Computed ionisation energy and minimum direct gap for single layers

Runs in GPAW 26.7.0 with MS2 gave the ionisation energy and minimum direct gap of the 10 single layers listed in the table. The crystal structures had been relaxed with PBEsol before these calculations.

```
crystal    ionisation energy (eV)  minimum direct gap (eV)
MgZnCl4                       8.1                    5.505
MgHgCl4                       7.8                    3.332
SnBr2                         6.5                    2.856
Hf3SeS5                       6.4                    1.936
MoSe2                         5.5                    1.570
TiS2                          7.1                    1.391
Bi2Se3                        5.7                    1.383
Bi2Te3                        5.5                    1.298
HfSeS                         6.0                    0.979
HfTiSe2S2                     5.8                    0.333
```

The table showed a tendency for the minimum direct gap to be larger in crystals whose ionisation energy was higher. Against this tendency, the minimum direct gap of HfSeS (0.979 eV) was smaller than that of MoSe2 (1.570 eV), even though HfSeS had the higher ionisation energy (6.0 eV against 5.5 eV). Averaged over the 5 crystals that contain selenium, the ionisation energy was 5.9 eV, against 7.0 eV for the rest.